Crystals of space group Pmma compared by density and volume per atom

The table lists density and volume per atom for 14 crystals of space group Pmma, calculated at the r2SCAN level with VASP. The mean atomic mass is not a calculated result but follows from the formula.

```
crystal     density (g/cm³)  volume per atom (Å³)  mean atomic mass (u)
InAu3O2               10.59                  19.3                122.95
VWB4                   9.26                   8.3                 46.34
Ni3PdSiGe              8.67                  12.2                 63.87
ZrNbN2                 7.77                  11.3                 53.04
InAg3O2                7.17                  18.2                 78.40
SnSb                   7.02                  28.4                120.23
Te                     6.47                  32.8                127.60
LaZrNO2                6.35                  14.4                 55.23
Li2BiSbTe4             6.03                  29.4                106.88
InCu3O2                6.02                  15.5                 56.24
SrCaSn2O6              5.90                  13.0                 46.11
BaSrTi2O6              5.59                  12.4                 41.67
TiNbSi4                4.82                  14.5                 42.19
HfSnS4                 4.73                  24.9                 70.91
```

Mean atomic mass and volume per atom tend to increase together across the table. Counter to this, the volume per atom of Ni3PdSiGe (12.2 Å³) is smaller than that of TiNbSi4 (14.5 Å³), although Ni3PdSiGe has the higher mean atomic mass (63.87 u against 42.19 u).